### Table of mean nearest-neighbour distance, transverse speed of sound, Poisson's ratio and longitudinal speed of sound for crystals of space group Imm2 that contain phosphorus

The table below lists the mean nearest-neighbour distance, transverse speed of sound, Poisson's ratio and longitudinal speed of sound of 10 crystals of space group Imm2 that contain phosphorus, all of which I calculated with MACE-MPA-0 in MACE.

```
crystal     mean nearest-neighbour distance (Å)  transverse speed of sound (km/s)  Poisson's ratio  longitudinal speed of sound (km/s)
In5As4P                                   2.640                               2.1            0.325                               4.069
B3SbAsP                                   2.072                               3.6            0.322                               6.948
AlGaTlP3                                  2.426                               2.6            0.320                               5.106
AlIn2As2P                                 2.494                               2.5            0.316                               4.754
Al5As4P                                   2.438                               3.3            0.313                               6.353
Al3In2As4P                                2.476                               2.6            0.311                               5.047
Ga2In3P5                                  2.458                               2.8            0.298                               5.209
Al4GaP5                                   2.379                               4.0            0.296                               7.521
Al3P2N                                    2.083                               4.6            0.295                               8.497
Ga3As2P                                   2.415                               2.9            0.271                               5.145
```

Of all the crystals in the table, In5As4P has the largest mean nearest-neighbour distance (2.640 Å) and B3SbAsP the smallest (2.072 Å). Crystals with a higher transverse speed of sound mostly have a smaller mean nearest-neighbour distance, though this is a tendency and not a strict rule. An example that breaks the pattern is Ga2In3P5 compared with AlGaTlP3. Its transverse speed of sound (2.8 km/s) is higher than that of AlGaTlP3 (2.6 km/s), and still its mean nearest-neighbour distance (2.458 Å) is larger than the 2.426 Å of AlGaTlP3.